**Computed band gaps of selected crystals that contain bromine**

This table gives the band gaps of 8 crystals that contain bromine, as obtained from PBE0@PBE calculations carried out in GPAW. Before these calculations, the structures were relaxed with a different method, PBEsol. No calculation is needed for the mean atomic mass, which follows from the formula.

```json
[
  {"crystal": "CsPbBr3", "structure": "cubic perovskite", "band gap (eV)": 2.879, "mean atomic mass (u)": 116.0},
  {"crystal": "Cs2GeSnBr6", "structure": "P4/m", "band gap (eV)": 1.508, "mean atomic mass (u)": 93.7},
  {"crystal": "K2SI3Br3", "structure": "R3m", "band gap (eV)": 2.098, "mean atomic mass (u)": 81.2},
  {"crystal": "CsBr", "structure": "CsCl type", "band gap (eV)": 6.540, "mean atomic mass (u)": 106.4},
  {"crystal": "Li4Br3Cl", "structure": "Pm-3m", "band gap (eV)": 7.382, "mean atomic mass (u)": 37.9},
  {"crystal": "RbBr", "structure": "CsCl type", "band gap (eV)": 6.122, "mean atomic mass (u)": 82.7},
  {"crystal": "Li4IBr3", "structure": "Pm-3m", "band gap (eV)": 6.674, "mean atomic mass (u)": 49.3},
  {"crystal": "Rb2Ca2BrCl5", "structure": "Cmmm", "band gap (eV)": 6.741, "mean atomic mass (u)": 50.8}
]
```

Of all entries, Li4Br3Cl shows the largest band gap, at 7.382 eV, while Cs2GeSnBr6 shows the smallest band gap, at 1.508 eV. Looking down the table, one sees that the band gap mostly runs opposite to the mean atomic mass: crystals with a higher mean atomic mass usually have a smaller band gap.

The trend does not hold for CsBr and K2SI3Br3. Although CsBr has the higher mean atomic mass of the two (106.4 u against 81.2 u), its band gap is larger than that of K2SI3Br3 (6.540 eV against 2.098 eV). K2SI3Br3 and RbBr have nearly the same mean atomic mass (81.2 u and 82.7 u), but their band gap differs clearly: 2.098 eV for K2SI3Br3 and 6.122 eV for RbBr.